Below are 13 films with (110) faces. Their band gap, electron affinity and ionisation energy come from calculations with PBE, run in CP2K. The crystal structures were relaxed beforehand with PBEsol, a different method from the one used for these values.

| crystal | crystal structure | film | band gap (eV) | electron affinity (eV) | ionisation energy (eV) |
|---|---|---|---|---|---|
| TiO2(110) | – | 10 Å, O at the surface | 1.375 | 6.0 | 7.388 |
| SiGeO4(110) | I4_1md | 6.5 Å | 3.009 | 5.5 | 8.463 |
| BP(110) | zinc blende | 20.8 Å | 0.391 | 5.1 | 5.454 |
| TaBO4(110) | I4_1/amd | 6.6 Å | 3.373 | 4.7 | 8.061 |
| Ga5In2N7(110) | – | 11 Å, In at the surface | 0.271 | 4.4 | 4.653 |
| InCuSe2(110) | I-42d | 4.1 Å | 1.330 | 3.9 | 5.273 |
| NbGaO4(110) | C2/m | 7.2 Å | 3.521 | 3.9 | 7.407 |
| CuBS2(110) | I-42d | 3.5 Å | 2.141 | 3.7 | 5.844 |
| Pb5Te4Se(110) | I4/mmm | 9.6 Å | 0.566 | 3.6 | 4.186 |
| Ge(110) | Ia-3 | 4.9 Å, H-capped | 1.399 | 3.5 | 4.892 |
| YSc2N3(110) | I4/mmm | 4.6 Å | 0.351 | 2.5 | 2.900 |
| K4NiPtH4(110) | P4/mmm | 11.4 Å | 0.234 | 2.0 | 2.264 |
| YAl2N3(110) | Cmc2_1 | 5.0 Å | 1.780 | 1.6 | 3.399 |

On the whole, a larger electron affinity goes with a higher ionisation energy in this table. A few crystals may not follow this. BP(110) and NbGaO4(110) go against this tendency. BP(110) has the larger electron affinity of the two (5.1 eV and 3.9 eV), but its ionisation energy of 5.454 eV is lower than that of NbGaO4(110), which is 7.407 eV. The same kind of exception appears for Ga5In2N7(110) and CuBS2(110). Although Ga5In2N7(110) has the larger electron affinity of the two (4.4 eV against 3.7 eV), its ionisation energy of 4.653 eV is lower than that of CuBS2(110), which is 5.844 eV. The largest electron affinity in this set belongs to TiO2(110), and the smallest electron affinity belongs to YAl2N3(110). Their values are 6.0 eV and 1.6 eV.